Calculated densities of states near the Fermi level for crystals of space group Cmmm

The table below lists the densities of states near the Fermi level of 9 crystals of space group Cmmm, which I calculated with LDA in SIESTA. Structure relaxation was done earlier, with r2SCAN. The mean atomic mass in the table is not a calculated result. It follows from the formula.

```
crystal   DOS within 0.2 eV of the Fermi level (states/eV per atom)  mean atomic mass (u)
Al3NiRu2                                                       0.26                  57.0
Al3CuRu2                                                       0.32                  57.8
VWSi4                                                          0.32                  57.9
TaNbMo4                                                        0.45                 109.6
TaWMo4                                                         0.49                 124.8
Al3Pt5                                                         0.32                 132.0
WMo                                                            0.56                 139.9
VW3                                                            0.48                 150.6
IrW                                                            0.73                 188.0
```

Sorting by mean atomic mass roughly sorts by density of states near the Fermi level too, since higher mean atomic masses tend to come with higher densities of states near the Fermi level. One pair that does not fit is Al3Pt5 (mean atomic mass 132.0 u, density of states near the Fermi level 0.32 states/eV per atom) and TaNbMo4 (mean atomic mass 109.6 u, density of states near the Fermi level 0.45 states/eV per atom). The mean atomic mass of Al3Pt5 is higher, and still its density of states near the Fermi level is lower. The density of states near the Fermi level ranges from 0.26 states/eV per atom for Al3NiRu2 to 0.73 states/eV per atom for IrW.